Calculated elastic constant C11, Poisson's ratio and density of crystals that contain ruthenium

All entries in the table below, the elastic constant C11, Poisson's ratio and density of 11 crystals that contain ruthenium, are results of calculations with PET-OMat-S performed in UPET.

```
crystal             C11 (GPa)  Poisson's ratio  density (g/cm³)
Co5Ir5Ru2 (P3m1)       450.47            0.275           15.430
AlRhRuW (P4mm)         407.05            0.283           12.073
Hf2RuN3 (I4/mmm)       437.29            0.296           12.308
Ru4Si3Ge (R3)          321.86            0.307            8.558
TaRu3 (Cu3Au type)     354.16            0.307           13.590
Co2RuSi6 (P-3m1)       212.16            0.345            5.244
Ti2NiRu (P4/mmm)       268.14            0.347            7.514
ScRu (CsCl type)       214.10            0.354            7.321
Co3Ru2Si10 (R-3m)      211.60            0.355            5.294
NiAg2Ru (P4/mmm)       211.74            0.363           10.419
Ni2RuSi6 (P-3m1)       187.61            0.403            5.110
```

As a rule, crystals with a higher density also tend to have a higher elastic constant C11, though the tendency is not strict. The tendency breaks down for NiAg2Ru and Ti2NiRu: NiAg2Ru has the higher density of the two (10.419 g/cm³ against 7.514 g/cm³), yet its elastic constant C11 (211.74 GPa) is lower than that of Ti2NiRu (268.14 GPa). Averaged over the 4 crystals that contain silicon, the density is 6.051 g/cm³, compared with 11.236 g/cm³ for the remaining ones.